For this exercise we took 10 crystals that contain selenium and calculated their mean nearest-neighbour distance and band gap with optB86b-vdW, using VASP. The results are in the table.

| crystal | structure | mean nearest-neighbour distance (Å) | band gap (eV) |
|---|---|---|---|
| MgCd3Se4 | P-43m | 2.610 | 0.960 |
| Y4Te4SeS | Imm2 | 2.897 | 0.623 |
| InSe | C2/m | 2.699 | 0.571 |
| CdSe | wurtzite | 2.660 | 0.480 |
| ZrHfSe4 | P2/m | 2.678 | 0.245 |
| InSe | R3m | 2.670 | 0.226 |
| ZrSeS | P3m1 | 2.631 | 0.204 |
| ZrSe2 | CdI2 type | 2.696 | 0.176 |
| ZrTiSe2S2 | P3m1 | 2.539 | 0.000 |
| Sb2Se3 | P-3m1 | 2.850 | 0.000 |

Of all the crystals, Y4Te4SeS had the largest mean nearest-neighbour distance (2.897 Å), while ZrTiSe2S2 had the smallest (2.539 Å). In this set of crystals, the band gap told us little about the mean nearest-neighbour distance. We saw no clear pattern between them.